Computed values: elastic constant C12 and Young's modulus of crystals that contain lead

The table lists the elastic constant C12 and Young's modulus of 16 crystals that contain lead. All values were calculated with MACE-MPA-0 in MACE 0.3.16.

```
crystal     structure  C12 (GPa)  Young's modulus (GPa)
Mg2PbS3         P-3m1       42.8                   91.5
Li2SnPb        P4/mmm       13.5                   36.7
TiNbPb2O6        P4mm       70.2                   69.0
InAu2Sn2Pb        R3m       45.3                   37.5
ZrSnPb2O6      P4/mmm      121.9                  192.1
BaSn2PbO6      P4/mmm       85.8                  198.8
ScPbSe2I        I-4m2       34.0                   34.5
SiGe2Pb           R3m       31.6                   50.5
La2SnPbO6         R-3       93.2                   98.6
Cu4PbP10          R3m       60.9                   71.4
Ti2SnPbO6       Fm-3m      126.5                  223.4
Ge7Pb           I-42m       44.3                   73.2
TiPbTeO2       P4/mmm      118.0                   80.4
Li4MgRh2Pb        R3m       39.8                   54.2
Ni6PbSb        P4/mmm      115.8                  177.0
Ge2SnPb         P-4m2       19.2                   39.1
```

For Ti2SnPbO6, the elastic constant C12 is 126.5 GPa. No other crystal here reaches that. At the other end stands Li2SnPb, with 13.5 GPa. The Young's modulus tends to follow the elastic constant C12. It is mostly higher where the elastic constant C12 is higher.

TiNbPb2O6 and Mg2PbS3 break the tendency. With 70.2 GPa, the elastic constant C12 of TiNbPb2O6 is higher than the 42.8 GPa of Mg2PbS3. Its Young's modulus, 69.0 GPa, is lower than the 91.5 GPa of Mg2PbS3. Another counterexample is InAu2Sn2Pb compared with Li4MgRh2Pb. InAu2Sn2Pb has the higher elastic constant C12 (45.3 GPa vs. 39.8 GPa). Its Young's modulus is lower (37.5 GPa vs. 54.2 GPa). Averaged over the 6 crystals that contain oxygen, the elastic constant C12 is 102.6 GPa. Averaged over the others, it is 44.7 GPa. With 118.0 GPa and 115.8 GPa, the elastic constant C12 of TiPbTeO2 and Ni6PbSb is nearly the same. The Young's modulus of TiPbTeO2 is 80.4 GPa, that of Ni6PbSb is 177.0 GPa. These calculations do not tell whether each crystal can be made. Some of them are only hypothetical.